For 17 crystals of three elements, the density and volume per atom are given in the following table. The values were obtained from calculations with PBE in GPAW. It should be kept in mind that the mean atomic mass follows from the formula and is not a result of the calculations.

| crystal | structure | mean atomic mass (u) | density (g/cm³) | volume per atom (Å³) |
|---|---|---|---|---|
| RbNbO3 | P4mm | 45.3 | 4.443 | 16.92 |
| RbGaS2 | C2/c | 54.8 | 2.976 | 30.59 |
| SiSnC2 | Imm2 | 42.7 | 4.813 | 14.73 |
| Nb3W3C5 | Cm | 80.9 | 11.480 | 11.71 |
| Cd5Te2Se3 | Imm2 | 105.4 | 5.479 | 31.95 |
| Ni4Te3Se | P-3m1 | 87.1 | 8.152 | 17.73 |
| TiSi3C4 | P-4m2 | 22.5 | 3.330 | 11.23 |
| NaInO2 | R-3m | 42.5 | 5.479 | 12.86 |
| K6CdTe4 | P6_3mc | 77.9 | 3.123 | 41.45 |
| KClO3 | Pnma | 24.5 | 2.166 | 18.79 |
| W3GePb5 | Fmm2 | 184.5 | 14.063 | 21.78 |
| Ba3SiO | Pm-3m | 91.2 | 4.785 | 31.66 |
| NaZnH3 | cubic perovskite | 18.3 | 3.044 | 9.97 |
| BC2N | Pmm2 | 12.2 | 3.425 | 5.92 |
| NaAsH6 | R-3m | 13.0 | 2.263 | 9.54 |
| Ti2CdHg | Heusler | 102.2 | 9.015 | 18.82 |
| BPC2 | P222_1 | 16.5 | 3.270 | 8.35 |

It can be seen that volume per atom and mean atomic mass mostly rise together: the crystals with a larger volume per atom usually have a higher mean atomic mass. An exception to this tendency is formed by KClO3 and Nb3W3C5. The volume per atom of KClO3 is larger (18.79 Å³ against 11.71 Å³), yet its mean atomic mass (24.5 u) is lower than that of Nb3W3C5 (80.9 u). The table can be split into the 3 crystals that contain cadmium and the rest. The mean volume per atom is 30.74 Å³ for the first group and 15.84 Å³ for the second.